This page lists the band gap, mean nearest-neighbour distance and density of 9 crystals of space group P-4m2. I calculated all values with HISS in the unnamed code.

```
crystal	band gap (eV)	mean nearest-neighbour distance (Å)	density (g/cm³)
In2Au2SnSb	0.0	2.87	9.76
In2Ag2SnSb	0.0	2.90	7.58
In2Cu2SnSb	0.0	2.77	7.56
In2BiSb	0.0	2.84	6.48
Cd2SeO	1.3	2.37	6.30
Zn2SeO	2.1	2.17	5.74
SiGe2Sn	0.9	2.47	4.98
B2AsN	1.2	1.76	4.94
B2AsP	2.1	1.99	4.27
```

Of all entries, In2Au2SnSb has the highest density, at 9.76 g/cm³, and B2AsP has the lowest, at 4.27 g/cm³. As a rule, the higher the density, the larger the mean nearest-neighbour distance, although the trend is not strict.

One case against the trend: for In2Au2SnSb the density is 9.76 g/cm³ and the mean nearest-neighbour distance is 2.87 Å, for In2Ag2SnSb the density is 7.58 g/cm³ and the mean nearest-neighbour distance is 2.90 Å. The higher density here comes with the smaller mean nearest-neighbour distance. I find a steady rise in density along In2Cu2SnSb 7.56 g/cm³, In2Ag2SnSb 7.58 g/cm³, In2Au2SnSb 9.76 g/cm³, as one element moves down its group. Averaged over the 4 crystals that contain indium, the density is 7.84 g/cm³, against 5.25 g/cm³ for the rest. SiGe2Sn and B2AsN are close in density, at 4.98 g/cm³ and 4.94 g/cm³, yet their mean nearest-neighbour distances are 2.47 Å and 1.76 Å.